**Computed ionisation energy, surface energy and electron affinity of selected films with (001) faces that contain oxygen**

For 8 films with (001) faces that contain oxygen, the ionisation energy, surface energy and electron affinity were calculated with r2SCAN, using VASP, and are summarised in the table.

| crystal | crystal structure | film | ionisation energy (eV) | surface energy (J/m²) | electron affinity (eV) |
|---|---|---|---|---|---|
| SiO2(001) | P4_12_12 | 5.3 Å | 8.261 | 2.232 | 4.211 |
| SnO2(001) | Pbcn | 10.5 Å | 7.543 | 1.739 | 6.420 |
| MgGeO3(001) | Pnma | 7.4 Å | 6.990 | 1.549 | 4.585 |
| CaTiO3(001) | Pnma | 5.3 Å | 6.238 | 1.095 | 2.834 |
| SiGeO4(001) | P2/c | 4.7 Å | 8.177 | 0.899 | 3.553 |
| BaO(001) | rock salt | 13.7 Å | 3.195 | 0.405 | 0.681 |
| Li2SO4(001) | P2_1/c | 7.9 Å | 7.270 | 0.318 | 0.676 |
| Ag4WO4(001) | I4/mmm | 9.7 Å | 5.416 | 0.316 | 3.728 |

Values of the electron affinity range from 0.676 eV for Li2SO4(001) to 6.420 eV for SnO2(001). Crystals with a higher surface energy tend to have a larger electron affinity as well, though not without exceptions. An exception is seen for CaTiO3(001) and Ag4WO4(001): CaTiO3(001) has the higher surface energy of the two (1.095 J/m² against 0.316 J/m²), yet its electron affinity is smaller (2.834 eV against 3.728 eV). Although the surface energy is almost equal for Li2SO4(001) and Ag4WO4(001) (0.318 J/m² against 0.316 J/m²), the electron affinity differs clearly, at 0.676 eV and 3.728 eV.